## Calculated volume per atom, density and band gap of crystals of space group P6_3/mmc that contain selenium

Below are calculated values of the volume per atom, density and band gap for 8 crystals of space group P6_3/mmc that contain selenium. The method is PBE, and the program is GPAW.

```json
[
  {"crystal": "Na2Se", "volume per atom (Å³)": 23.47, "density (g/cm³)": 2.9, "band gap (eV)": 1.098},
  {"crystal": "Cs2Se", "volume per atom (Å³)": 43.61, "density (g/cm³)": 4.4, "band gap (eV)": 1.838},
  {"crystal": "AlInSe3", "volume per atom (Å³)": 25.02, "density (g/cm³)": 5.0, "band gap (eV)": 0.000},
  {"crystal": "GaInSe3", "volume per atom (Å³)": 25.87, "density (g/cm³)": 5.4, "band gap (eV)": 0.000},
  {"crystal": "NaNbSe2", "volume per atom (Å³)": 20.67, "density (g/cm³)": 5.5, "band gap (eV)": 0.492},
  {"crystal": "BaVSe3", "volume per atom (Å³)": 25.59, "density (g/cm³)": 5.5, "band gap (eV)": 0.000},
  {"crystal": "CuSe", "volume per atom (Å³)": 20.69, "density (g/cm³)": 5.7, "band gap (eV)": 0.000},
  {"crystal": "TlSe", "volume per atom (Å³)": 34.20, "density (g/cm³)": 6.9, "band gap (eV)": 0.000}
]
```

The volume per atom is largest for Cs2Se, with 43.61 Å³. It is smallest for NaNbSe2, with 20.67 Å³. The data give no clear trend between the density and the volume per atom. Density is the mean atomic mass divided by the volume per atom. With mass in u and volume in Å³, the quotient is multiplied by 1.6605 to give g/cm³.